Listed below are the Fermi velocity, density of states near the Fermi level, formation energy and volume per atom of 8 crystals of three elements, each of them calculated at the PBEsol level with Quantum ESPRESSO.

```
crystal  structure  mean Fermi velocity (×10⁵ m/s)  DOS within 0.2 eV of the Fermi level (states/eV per atom)  formation energy (eV/atom)  volume per atom (Å³)
CuPd2Sb       P3m1                            5.21                                                        0.5                      0.0770                16.379
Tl2CO         P3m1                            4.72                                                        0.2                      0.5400                18.228
NbVMo         I4mm                            4.57                                                        1.0                     −0.0667                15.160
TiVSi2        Immm                            4.12                                                        0.6                     −0.4960                13.410
Nb2CuRu       P4mm                            3.45                                                        0.7                     −0.0272                15.081
TiCuO2        R-3m                            3.05                                                        0.6                     −2.0272                10.918
TiCrC2        R-3m                            2.91                                                        0.5                     −0.4429                 8.931
YVRu2       P4/mmm                            2.72                                                        0.8                     −0.2013                15.900
```

In most cases, a crystal whose volume per atom is larger than that of another also has the higher formation energy of the two, though some pairs depart from this pattern. The comparison between YVRu2 and Nb2CuRu does not fit this picture. The volume per atom of YVRu2 is 15.900 Å³, larger than the 15.081 Å³ of Nb2CuRu, but the formation energy of YVRu2 is lower, at −0.2013 eV/atom compared with −0.0272 eV/atom. The 3 crystals that contain titanium have a mean volume per atom of 11.086 Å³, while the remaining ones have a mean of 16.150 Å³. The largest volume per atom in the table is found for Tl2CO, namely 18.228 Å³, and the smallest for TiCrC2, namely 8.931 Å³.